Tabulated maximum zone-centre phonon frequency without LO shift, Debye temperature and shear modulus for crystals of space group Pm

Here we turn to 10 crystals of space group Pm. Their maximum zone-centre phonon frequency without LO shift, Debye temperature and shear modulus, as listed in the table, come from calculations with SevenNet-0 performed in SevenNet 0.13.0.

| crystal | max. phonon at Γ, no LO shift (cm⁻¹) | elastic Debye temperature (K) | shear modulus (GPa) |
|---|---|---|---|
| GeSn5N8 | 738.31 | 329.2 | 35 |
| AlGa3SbAs3 | 306.95 | 247.7 | 23 |
| VNiSiGe | 396.28 | 380.9 | 47 |
| Al5CoCuPt2Ir | 367.05 | 177.5 | 16 |
| Si2GeSnO8 | 860.96 | 768.5 | 132 |
| Ti2PdRuGe4 | 259.92 | 277.2 | 33 |
| HfCo2PdSi4 | 406.98 | 332.6 | 44 |
| B6Sb2AsP3 | 673.50 | 448.7 | 49 |
| PdPt2IrSi4 | 339.42 | 186.8 | 20 |
| Zn2CdCuO4 | 499.07 | 298.3 | 25 |

The maximum zone-centre phonon frequency without LO shift ranges from 259.92 cm⁻¹ for Ti2PdRuGe4 to 860.96 cm⁻¹ for Si2GeSnO8. The table shows a general tendency for the maximum zone-centre phonon frequency without LO shift to rise with the Debye temperature, even if individual crystals depart from it. The tendency is not without exceptions. Thus Ti2PdRuGe4 has a higher Debye temperature than Al5CoCuPt2Ir (277.2 K against 177.5 K), yet its maximum zone-centre phonon frequency without LO shift is lower: 259.92 cm⁻¹ compared with 367.05 cm⁻¹.